For 10 films that contain cobalt, the maximum atomic spin moment and density of states near the Fermi level were calculated with r2SCAN, using the unnamed plane-wave code, and are listed in the table. Structural relaxation was done beforehand, with PBEsol.

| crystal | crystal structure | film | max. spin moment of an atom (μB) | DOS within 0.2 eV of the Fermi level (states/eV per atom) |
|---|---|---|---|---|
| Co2Si(100) | Pnma | 9.6 Å | 1.911 | 0.683 |
| MnFe2Co(110) | P4mm | 7.9 Å | 3.537 | 0.852 |
| AlCo(001) | – | 12 Å, Al at the surface | 1.452 | 0.520 |
| CoNiPtRu(110) | P4mm | 3.7 Å | 2.101 | 1.238 |
| Mn2Fe2Co(100) | C2/m | 17.2 Å | 3.520 | 0.735 |
| AlGaCo(001) | – | 8 Å, Ga at the surface | 1.216 | 0.293 |
| Fe3CoNiPd(010) | Cm | 3.6 Å | 3.176 | 0.859 |
| AlInCo4Cu2(001) | – | 8 Å, In at the surface | 1.880 | 0.620 |
| VCo6Ge6(10-11) | P6/mmm | 11.2 Å | 2.090 | 0.712 |
| Al6CoNiRu4(010) | Cmmm | 18.5 Å | 0.926 | 0.475 |

At 1.238 states/eV per atom, the density of states near the Fermi level of CoNiPtRu(110) is the highest in the set. At the other end is AlGaCo(001), with 0.293 states/eV per atom. On the whole, the density of states near the Fermi level and the maximum atomic spin moment rise together: a higher density of states near the Fermi level mostly goes with a larger maximum atomic spin moment. For CoNiPtRu(110) and MnFe2Co(110), the relation is reversed. The density of states near the Fermi level of CoNiPtRu(110) is higher (1.238 states/eV per atom against 0.852 states/eV per atom), but its maximum atomic spin moment is smaller (2.101 μB against 3.537 μB).